# Calculated substitution energy and change in volume per atom for point defects in crystals that contain nitrogen

For 10 point defects in crystals that contain nitrogen, the substitution energy and change in volume per atom were calculated with PET-OMat-S using UPET, and the results are collected in the table below.

| crystal | crystal structure | defect | substitution energy (eV) | change in volume (%) |
|---|---|---|---|---|
| ScAlN2 | Cm | Si-doped, cell of 36 atoms | 0.175 | −0.77 |
| ZrTi3N4 | Cmmm | V-doped, cell of 32 atoms | 1.284 | −1.85 |
| Zr3TiN4 | R-3m | Hf-doped, cell of 32 atoms | −0.080 | −0.22 |
| TaNO | P2_1/c | Sb-doped, cell of 48 atoms | 8.893 | 3.62 |
| HfTiN2 | P4/mmm | Bi-doped, cell of 32 atoms | 8.131 | 3.06 |
| TaMoN2 | P-3m1 | V-doped, cell of 32 atoms | −1.039 | −0.58 |
| Al7GaN8 | Cmmm | Cd-doped, cell of 32 atoms | 6.294 | 3.66 |
| HfN | rock salt | As-doped, cell of 54 atoms | 5.099 | 2.63 |
| HfNbN2 | P-6m2 | Ta-doped, cell of 36 atoms | 1.352 | −0.40 |
| MnSiN2 | Pna2_1 | Ga-doped, cell of 32 atoms | 1.891 | 0.90 |

In terms of substitution energy, Sb-doped TaNO (8.893 eV) and V-doped TaMoN2 (−1.039 eV) mark the two ends of the range. Taken as a whole, the table suggests that a higher substitution energy usually accompanies a larger change in volume per atom. One departure from the trend involves Hf-doped Zr3TiN4 and V-doped ZrTi3N4. The change in volume per atom is −0.22 % for Hf-doped Zr3TiN4 and −1.85 % for V-doped ZrTi3N4, whereas the substitution energy is −0.080 eV and 1.284 eV respectively, so the substitution energy of Hf-doped Zr3TiN4 is lower despite its larger change in volume per atom.